### Mean nearest-neighbour distance and density of states near the Fermi level of films that contain mercury

The table below lists the mean nearest-neighbour distance and density of states near the Fermi level of 8 films that contain mercury, calculated with PBE in Quantum ESPRESSO 7.5.

| crystal | crystal structure | film | mean nearest-neighbour distance (Å) | DOS within 0.2 eV of the Fermi level (states/eV per atom) |
|---|---|---|---|---|
| LiMgHgPd(110) | F-43m | 4.6 Å | 2.7273 | 0.318 |
| NaHg(001) | Cmcm | 5.3 Å | 3.1537 | 0.384 |
| NaHg2(10-10) | – | 14 Å, Hg at the surface | 3.1498 | 0.390 |
| Na3In2Hg4(10-10) | – | 14 Å, In at the surface | 3.0981 | 0.474 |
| Ag3Hg2Pb5(110) | – | 13 Å, Hg at the surface | 3.1508 | 0.499 |
| Ca4AgHgSi2(010) | – | 8 Å, Hg at the surface | 2.8581 | 0.627 |
| SrHg(110) | CsCl type | 8.5 Å | 3.4142 | 0.911 |
| HgPd2Pt(010) | C2/m | 4.4 Å | 2.7412 | 1.399 |

Of all the crystals in the table, HgPd2Pt(010) has the highest density of states near the Fermi level (1.399 states/eV per atom) and LiMgHgPd(110) has the lowest density of states near the Fermi level (0.318 states/eV per atom). No clear relation between density of states near the Fermi level and mean nearest-neighbour distance shows up in this table. If we split the table into crystals that contain sodium and those that do not, the 3 in the first group have a mean density of states near the Fermi level of 0.416 states/eV per atom and the rest a mean of 0.751 states/eV per atom.